**Crystals that contain silicon and their elastic constant C13, elastic constant C12, mean nearest-neighbour distance and formation energy**

The table lists the elastic constant C13, elastic constant C12, mean nearest-neighbour distance and formation energy of 10 crystals that contain silicon. All values were calculated with MACE-MPA-0 in MACE.

| crystal | C13 (GPa) | C12 (GPa) | mean nearest-neighbour distance (Å) | formation energy (eV/atom) |
|---|---|---|---|---|
| Ni6Si2Ge (P-62m) | 155 | 164.7 | 2.3683 | -0.4564 |
| CoRuSi4 (R-3m) | 149 | 142.5 | 2.3334 | -0.3642 |
| Ni8Si7Ge (R3) | 141 | 139.1 | 2.3639 | -0.4192 |
| NiPtRuSi6 (P3m1) | 138 | 141.9 | 2.3955 | -0.3733 |
| Ni3Si2Ge (Pmm2) | 119 | 152.6 | 2.3600 | -0.3507 |
| Ni5Ru2Si2Ge2 (P3m1) | 104 | 179.6 | 2.3609 | -0.2749 |
| VCo2Si6 (P-3m1) | 91 | 111.1 | 2.3173 | -0.3305 |
| Si9Ge (I-4) | 64 | 51.7 | 2.3720 | 0.0039 |
| Si5Sn3 (R3m) | 48 | 54.3 | 2.4599 | 0.1411 |
| Na6SiSe (P-6m2) | 5 | 18.6 | 2.9406 | -0.3041 |

The elastic constant C12 ranges from 18.6 GPa for Na6SiSe to 179.6 GPa for Ni5Ru2Si2Ge2. The elastic constant C12 and the elastic constant C13 tend to rise together. A higher elastic constant C12 mostly goes with a higher elastic constant C13. One exception is Ni5Ru2Si2Ge2. It has a higher elastic constant C12 than CoRuSi4 (179.6 GPa against 142.5 GPa), but a lower elastic constant C13 (104 GPa against 149 GPa). Ni3Si2Ge and Ni8Si7Ge are another exception. Ni3Si2Ge has the higher elastic constant C12 (152.6 GPa against 139.1 GPa), but its elastic constant C13 is lower: 119 GPa against 141 GPa. The mean elastic constant C12 is 155.6 GPa for the crystals that contain nickel. There are 5 of them. The mean for all other crystals is 75.6 GPa.